This table holds 7 sheets that contain iodine. Each row gives the effective electron mass and energy above the bulk, calculated with PBE+D3(BJ) in VASP.

| crystal | form | electron mass (mₑ) | energy above the bulk (J/m²) |
|---|---|---|---|
| HfIN | 2 layers | 0.7 | 0.37 |
| LaIO | single layer | 0.6 | 0.32 |
| CdI2 | 4 layers | 0.6 | 0.23 |
| MgHgI4 | single layer | 0.5 | 0.21 |
| CuI | 4 layers | 0.3 | 0.34 |
| Zn2PI | 2 layers | 0.2 | 0.33 |
| BiTeI | single layer | 0.2 | 0.30 |

Compare the energy above the bulk with the effective electron mass. No clear trend links them in this set.